Calculated density, band gap and lattice parameter a of crystals of space group P-3m1 that contain selenium

For this entry we calculated the density, band gap and lattice parameter a of 7 crystals of space group P-3m1 that contain selenium, using PBE+D3 as implemented in CP2K. The mean atomic mass column is taken from the formula, not from any of the runs. With PBE+D3, calculated band gaps usually come out smaller than measured ones.

```
crystal,density (g/cm³),mean atomic mass (u),band gap (eV),a (Å)
LiGaSe2,5.07,59,0.602,3.7496
GeSnSe4,5.70,85,0.000,3.8379
Sn2Se3S,5.40,84,0.589,3.8390
ZnCd5Se6,6.78,92,0.000,3.9830
In2SeS,4.96,85,0.428,3.9910
Cd5PbSe6,7.16,104,0.000,4.0825
Bi2Se,8.77,166,0.000,4.2608
```

The lattice parameter a and the mean atomic mass mostly rise together here, with a few crystals out of step. Take Sn2Se3S (lattice parameter a 3.8390 Å, mean atomic mass 84 u) and GeSnSe4 (lattice parameter a 3.8379 Å, mean atomic mass 85 u). The first has the larger lattice parameter a, but its mean atomic mass is lower, which goes against the trend. The largest lattice parameter a belongs to Bi2Se, with 4.2608 Å, and the smallest lattice parameter a to LiGaSe2, with 3.7496 Å.